Mean nearest-neighbour distance, density of states near the Fermi level and surface energy in a set of films with (0001) faces

For 19 films with (0001) faces we calculated the mean nearest-neighbour distance, density of states near the Fermi level and surface energy with r2SCAN, using VASP, and the results are collected in the following table.

\begin{tabular}{lrrrrr}
\hline
crystal & crystal structure & film & mean nearest-neighbour distance (Å) & DOS within 0.2 eV of the Fermi level (states/eV per atom) & surface energy (J/m²) \\
\hline
HfCu2P2(0001) & P-3m1 & 12.1 Å & 2.33 & 0.14 & 0.685 \\
BaPb3(0001) & R-3m & 5.7 Å & 3.33 & 0.49 & 0.341 \\
Ti(0001) & hcp & 20.9 Å & 2.81 & 1.21 & 2.195 \\
TaGe2(0001) & P6\_222 & 6.7 Å & 2.63 & 0.84 & 1.931 \\
Cu3Sn(0001) & P6\_3/mmc & 6.4 Å & 2.62 & 0.39 & 1.065 \\
Ru(0001) & hcp & 10.7 Å & 2.59 & 1.11 & 2.837 \\
AlRh3(0001) & P6\_3/mmc & 6.5 Å & 2.62 & 1.15 & 2.004 \\
Ga2InAu2(0001) & P6\_3/mmc & 19.3 Å & 2.64 & 0.36 & 0.814 \\
Ag3Sn(0001) & P6\_3/mmc & 9.5 Å & 2.93 & 0.27 & 0.661 \\
Zr(0001) & P6/mmm & 8.3 Å & 2.98 & 1.37 & 2.181 \\
Ir3W(0001) & P6\_3/mmc & 4.4 Å & 2.56 & 1.13 & 2.674 \\
Sb(0001) & R-3m & 14.7 Å & 2.93 & 0.10 & 0.163 \\
Bi(0001) & R-3m & 11.6 Å & 3.07 & 0.12 & 0.171 \\
In(0001) & hcp & 13.2 Å & 3.27 & 0.48 & 0.388 \\
Ag(0001) & R-3m & 21.3 Å & 2.89 & 0.28 & 0.903 \\
Hf(0001) & hcp & 12.5 Å & 3.03 & 1.10 & 1.963 \\
Ni3S2(0001) & R32 & 7.0 Å & 2.20 & 0.99 & 1.437 \\
WMo2(0001) & CdI2 type & 8.2 Å & 2.58 & 0.78 & 3.361 \\
Al(0001) & P6\_3/mmc & 7.1 Å & 2.81 & 0.34 & 0.889 \\
\hline
\end{tabular}

- As a rule of thumb for this table, the density of states near the Fermi level is higher in crystals whose surface energy is higher.
- The tendency does not hold everywhere. Compare Ag(0001) and BaPb3(0001): the surface energy is 0.903 J/m² for Ag(0001) and 0.341 J/m² for BaPb3(0001), while the density of states near the Fermi level is 0.28 states/eV per atom for Ag(0001) and 0.49 states/eV per atom for BaPb3(0001), so the density of states near the Fermi level of Ag(0001) is lower.
- Of the crystals in the table, Zr(0001) has the highest density of states near the Fermi level, at 1.37 states/eV per atom, and Sb(0001) has the lowest density of states near the Fermi level, at 0.10 states/eV per atom.